Computed band gaps of crystals that contain oxygen

This table gives calculated values of the band gaps for 13 crystals that contain oxygen. The calculations used LDA and were carried out in GPAW. The calculations rest on crystal structures obtained beforehand by relaxation with PBE+D3(BJ). The mean atomic mass follows from the formula of each compound and is included for reference, not as a calculated result.

```
crystal    structure  mean atomic mass (u)  band gap (eV)
AlOF            Pmmn                    21           5.36
SbBrO           Pnma                    73           2.15
MgSnO2          Imma                    44           1.57
CaZnSn2O4       I4mm                    51           1.50
HfZnAl2O6      P-3m1                    39           1.02
ZrHfTeO3        Pmm2                    74           0.81
ZnO         wurtzite                    41           0.70
NaNbSb2O6       P4mm                    46           0.56
AgSbO2          P4mm                    65           0.49
BNO2            Pmm2                    14           0.25
Al2HgSiO6      P-3m1                    38           0.25
AgAuI2O8         R3m                    57           0.00
SnO           P4/nmm                    67           0.00
```

Taken as a group, the 3 crystals that contain aluminium reach a mean band gap of 2.21 eV. The mean for the rest of the table is 0.80 eV. No evident connection between the band gap and the mean atomic mass can be discerned in these data.